# Computed change in volume per atom and distance to the site's neighbours of point defects in crystals that contain silicon

For 9 point defects in crystals that contain silicon, we calculated change in volume per atom and distance to the site's neighbours with PET-OMat-S as implemented in UPET, and the results are collected below.

| crystal | crystal structure | defect | change in volume (%) | mean distance to neighbours (Å) |
|---|---|---|---|---|
| SiGeSn | P3m1 | 25% Ga | −3.505 | 2.5247 |
| TiPtSi2 | Pmn2_1 | 12.5% Ta | 0.380 | 2.7525 |
| Si | P6_3/mmc | 25% Ga | 4.895 | 2.4587 |
| CoSi2 | fluorite | Pt-doped, cell of 24 atoms | 3.644 | 2.4763 |
| WSi2 | I4/mmm | 5.56% Ni, −3.6% biaxial strain in the (001) plane | 0.877 | 2.5786 |
| ZrSiO4 | I4_1/a | Hf-doped, cell of 24 atoms | −0.498 | 2.2077 |
| Si8GeC7 | Pm | 7.14% N | −0.634 | 1.9332 |
| SiC | Cm | N-doped, cell of 30 atoms | 2.336 | 2.1500 |
| Co4SiGe | Pmc2_1 | 6.25% Fe | 0.332 | 2.5607 |

The distance to the site's neighbours and the change in volume per atom appear to vary independently across this table. The change in volume per atom runs from −3.505 % for SiGeSn with 25% Ga up to 4.895 % for Si with 25% Ga.